## The minimum direct gaps of crystals of space group Pnma

This table covers 18 crystals of space group Pnma. Their minimum direct gaps were obtained from calculations with LDA in GPAW 26.7.0. The calculations start from structures that had already been relaxed with PBE+D3(BJ). The mean atomic mass is given by the composition alone and requires no calculation of the crystal.

<table>
<tr><th>crystal</th><th>mean atomic mass (u)</th><th>minimum direct gap (eV)</th></tr>
<tr><td>SbBrO</td><td>73</td><td>2.343</td></tr>
<tr><td>BiSBr</td><td>107</td><td>1.800</td></tr>
<tr><td>BiSCl</td><td>92</td><td>1.736</td></tr>
<tr><td>BiSI</td><td>123</td><td>1.623</td></tr>
<tr><td>SbSI</td><td>94</td><td>1.541</td></tr>
<tr><td>BiSeBr</td><td>123</td><td>1.462</td></tr>
<tr><td>HgO</td><td>108</td><td>1.450</td></tr>
<tr><td>Bi2S3</td><td>103</td><td>1.145</td></tr>
<tr><td>Sb2S3</td><td>68</td><td>1.110</td></tr>
<tr><td>YCuS2</td><td>54</td><td>1.076</td></tr>
<tr><td>InSeBr</td><td>91</td><td>0.919</td></tr>
<tr><td>CuSbS2</td><td>62</td><td>0.865</td></tr>
<tr><td>Bi2Se3</td><td>131</td><td>0.803</td></tr>
<tr><td>BiSbSe3</td><td>114</td><td>0.753</td></tr>
<tr><td>CuBiS2</td><td>84</td><td>0.624</td></tr>
<tr><td>Sb2Te3</td><td>125</td><td>0.365</td></tr>
<tr><td>CuPS2</td><td>40</td><td>0.297</td></tr>
<tr><td>Bi2Te3</td><td>160</td><td>0.290</td></tr>
</table>

No consistent trend connects the mean atomic mass with the minimum direct gap in this table.